Table of crystals of space group I4/mcm with density and volume per atom

We calculated the density and volume per atom of 10 crystals of space group I4/mcm. The method was PBEsol. The calculations ran in VASP. The column with the mean atomic mass needs no calculation. The formula determines it.

| crystal | mean atomic mass (u) | density (g/cm³) | volume per atom (Å³) |
|---|---|---|---|
| AgGaS2 | 60 | 5.21 | 19.3 |
| PbTiO3 | 61 | 8.35 | 12.1 |
| TlBiTe2 | 167 | 8.38 | 33.1 |
| AlAu2 | 140 | 13.26 | 17.6 |
| SnPbO3 | 75 | 9.22 | 13.5 |
| Au2Sn | 171 | 13.62 | 20.8 |
| Hf2Ni | 139 | 13.39 | 17.2 |
| GaTlS2 | 85 | 6.14 | 22.9 |
| SrNbO3 | 46 | 5.88 | 12.9 |
| BaSnO3 | 61 | 7.14 | 14.1 |

The density ranges from 5.21 g/cm³ for AgGaS2 to 13.62 g/cm³ for Au2Sn. As a rule, a higher density goes with a higher mean atomic mass in this table. The tendency does not hold for PbTiO3 and GaTlS2. The density of PbTiO3 is 8.35 g/cm³, that of GaTlS2 is 6.14 g/cm³. The mean atomic mass of PbTiO3 is 61 u, that of GaTlS2 is 85 u, so it is lower for PbTiO3. The lower density of GaTlS2 comes from the room its atoms take up. Each atom has 22.9 Å³, against 12.1 Å³ in PbTiO3. This outweighs the larger mean atomic mass of GaTlS2. PbTiO3 and TlBiTe2 have nearly the same density: 8.35 g/cm³ and 8.38 g/cm³. Their mean atomic masses differ clearly: 61 u and 167 u.